### Crystals of three elements: effective electron mass and minimum direct gap

Here we look at 14 crystals of three elements. Their effective electron mass and minimum direct gap were calculated in VASP with RPBE, and the table below shows the results. The crystal structures used here had been relaxed beforehand with PBE. The mean atomic mass in the table is not a result of the calculations, since it follows directly from the chemical formula.

<table>
<tr><th>crystal</th><th>structure</th><th>mean atomic mass (u)</th><th>electron mass (mₑ)</th><th>minimum direct gap (eV)</th></tr>
<tr><td>AlInO3</td><td>R3c</td><td>38.0</td><td>0.28</td><td>2.410</td></tr>
<tr><td>ZnSiS3</td><td>R3c</td><td>37.9</td><td>0.16</td><td>0.500</td></tr>
<tr><td>Si4PbC5</td><td>R3m</td><td>38.0</td><td>0.38</td><td>0.991</td></tr>
<tr><td>LiBF4</td><td>Cmcm</td><td>15.6</td><td>0.73</td><td>8.642</td></tr>
<tr><td>NaBF4</td><td>Cmcm</td><td>18.3</td><td>0.65</td><td>8.269</td></tr>
<tr><td>AgBF4</td><td>Cmcm</td><td>32.4</td><td>0.68</td><td>3.447</td></tr>
<tr><td>SiGeO4</td><td>P2_1</td><td>27.5</td><td>0.57</td><td>4.414</td></tr>
<tr><td>HfZnO3</td><td>Cm</td><td>58.4</td><td>0.39</td><td>3.175</td></tr>
<tr><td>CuBF4</td><td>Cmcm</td><td>25.1</td><td>0.79</td><td>2.301</td></tr>
<tr><td>HfCdO3</td><td>Cm</td><td>67.8</td><td>0.35</td><td>2.304</td></tr>
<tr><td>SiGe5N8</td><td>R-3m</td><td>35.9</td><td>0.21</td><td>2.111</td></tr>
<tr><td>SiPb2O4</td><td>I4/mmm</td><td>72.4</td><td>0.34</td><td>2.210</td></tr>
<tr><td>HfGeO4</td><td>P-4m2</td><td>52.5</td><td>0.24</td><td>1.006</td></tr>
<tr><td>Cd2SeS</td><td>Cm</td><td>84.0</td><td>0.10</td><td>0.911</td></tr>
</table>

- The effective electron mass ranges from 0.10 mₑ for Cd2SeS up to 0.79 mₑ for CuBF4.
- On the whole, the minimum direct gap rises along with the effective electron mass: where the effective electron mass is larger, the minimum direct gap is usually larger too.
- Contrary to this tendency, CuBF4 has a larger effective electron mass than SiGeO4 (0.79 mₑ against 0.57 mₑ), while its minimum direct gap is smaller (2.301 eV against 4.414 eV).
- A mean effective electron mass of 0.71 mₑ is found for the 4 crystals that contain fluorine, against 0.30 mₑ for all the others.